**Results for crystals that contain nitrogen: volume per atom, minimum direct gap, density and formation energy**

The table below lists the volume per atom, minimum direct gap, density and formation energy of 10 crystals that contain nitrogen, calculated with optB88-vdW in CP2K 2026.2.

```json
[
  {"crystal": "GeSn5N8 (Pm)", "volume per atom (Å³)": 16.42, "minimum direct gap (eV)": 0.179, "density (g/cm³)": 5.62, "formation energy (eV/atom)": 0.230},
  {"crystal": "InB3N4 (Imm2)", "volume per atom (Å³)": 11.69, "minimum direct gap (eV)": 0.485, "density (g/cm³)": 3.61, "formation energy (eV/atom)": -0.192},
  {"crystal": "AlGaIn2N4 (Pm)", "volume per atom (Å³)": 13.56, "minimum direct gap (eV)": 0.745, "density (g/cm³)": 5.85, "formation energy (eV/atom)": -0.580},
  {"crystal": "SrSnN2 (P4/nmm)", "volume per atom (Å³)": 17.39, "minimum direct gap (eV)": 0.852, "density (g/cm³)": 5.60, "formation energy (eV/atom)": -0.384},
  {"crystal": "LuGaN2 (R-3m)", "volume per atom (Å³)": 11.69, "minimum direct gap (eV)": 1.538, "density (g/cm³)": 9.69, "formation energy (eV/atom)": -1.063},
  {"crystal": "HfNCl (Pmmn)", "volume per atom (Å³)": 18.89, "minimum direct gap (eV)": 2.323, "density (g/cm³)": 6.68, "formation energy (eV/atom)": -2.191},
  {"crystal": "Si2SnN4 (P2_1/m)", "volume per atom (Å³)": 12.56, "minimum direct gap (eV)": 2.388, "density (g/cm³)": 4.36, "formation energy (eV/atom)": -0.614},
  {"crystal": "AlB5N6 (Amm2)", "volume per atom (Å³)": 9.96, "minimum direct gap (eV)": 3.205, "density (g/cm³)": 2.29, "formation energy (eV/atom)": -1.194},
  {"crystal": "Si2GeN4 (P2_1/m)", "volume per atom (Å³)": 11.25, "minimum direct gap (eV)": 3.656, "density (g/cm³)": 3.90, "formation energy (eV/atom)": -0.827},
  {"crystal": "BN (Fmm2)", "volume per atom (Å³)": 9.07, "minimum direct gap (eV)": 4.585, "density (g/cm³)": 2.27, "formation energy (eV/atom)": -1.436}
]
```

As a tendency, a crystal with a higher density also has a larger volume per atom. One exception is LuGaN2, whose density of 9.69 g/cm³ is higher than the 5.60 g/cm³ of SrSnN2, whilst its volume per atom, 11.69 Å³, is smaller than 17.39 Å³. Density is the mean atomic mass divided by the volume per atom. With the mass in u and the volume in Å³, multiplying by 1.6605 gives the density in g/cm³. The largest volume per atom in the table belongs to HfNCl and the smallest volume per atom to BN.